# Survey of point defects in crystals that contain cobalt: defect formation energy, density of states near the Fermi level and maximum atomic spin moment

The table lists the defect formation energy, density of states near the Fermi level and maximum atomic spin moment of 7 point defects in crystals that contain cobalt, all calculated with PBE in VASP.

```
crystal   crystal structure                                                     defect  defect formation energy (eV)  DOS within 0.4 eV of the Fermi level (states/eV per atom)  max. spin moment of an atom (μB)
Fe4CoNi3               Cmmm                        Ni-on-Fe antisite, cell of 32 atoms                         -0.08                                                        0.9                               2.7
Co3W             Cu3Au type                           C interstitial, cell of 33 atoms                          0.70                                                        0.8                               0.1
Fe6Co5Ni               Pmmm                 Co vacancy (site 1 of 3), cell of 23 atoms                          1.50                                                        0.8                               2.8
FeCoB2               Pmn2_1                               Co vacancy, cell of 31 atoms                          1.70                                                        0.7                               1.4
Fe3CoB2                Fmm2  Fe vacancy (next to 4 B, 4 Co and 7 Fe), cell of 35 atoms                          1.90                                                        0.8                               2.3
CoAs                   Pnma                        Co-on-As antisite, cell of 32 atoms                          2.35                                                        0.6                               1.9
Zn5CoO6                  Cm                  O vacancy (site 2 of 6), cell of 35 atoms                          3.56                                                        0.1                               2.6
```

The Ni-on-Fe antisite in Fe4CoNi3 has the highest density of states near the Fermi level in the table, 0.9 states/eV per atom, and the O vacancy in Zn5CoO6 has the lowest, at 0.1 states/eV per atom. As a rule, though not without exceptions, a higher defect formation energy goes with a lower density of states near the Fermi level in this table.

Compare the Fe vacancy in Fe3CoB2 with the Co vacancy in FeCoB2: a higher defect formation energy for the Fe vacancy in Fe3CoB2 (1.90 eV against 1.70 eV) comes with a higher density of states near the Fermi level (0.8 states/eV per atom against 0.7 states/eV per atom). Among the 4 crystals that contain iron, the mean density of states near the Fermi level is 0.8 states/eV per atom. The other crystals give a mean of 0.5 states/eV per atom.

The energies below are for neutral defects, measured against the pure elements as the source and sink of atoms.